### Calculated net spin moment per atom and density of states near the Fermi level of crystals of space group C2/m

This table holds calculated net spin moment per atom and density of states near the Fermi level for 8 crystals of space group C2/m. The method is LDA, and the program is SIESTA.

```
crystal    net moment per atom (μB)  DOS within 0.2 eV of the Fermi level (states/eV per atom)
Ni6Pt                           0.6                                                        1.7
Co5Ir                           1.0                                                        1.5
FeCoNi                          1.3                                                        1.5
FeCoPt                          1.5                                                        1.1
V3Te4                           0.3                                                        0.8
VPt2Te6                         0.2                                                        0.6
FeHgPd2O4                       0.2                                                        0.6
V3Se4                           0.3                                                        0.5
```

The 3 entries that contain cobalt average 1.3 μB in net spin moment per atom, against 0.3 μB for all other entries. As density of states near the Fermi level rises, net spin moment per atom mostly rises too. Against this tendency, the density of states near the Fermi level of Ni6Pt exceeds that of FeCoPt (1.7 states/eV per atom against 1.1 states/eV per atom), while its net spin moment per atom is smaller: 0.6 μB against 1.5 μB.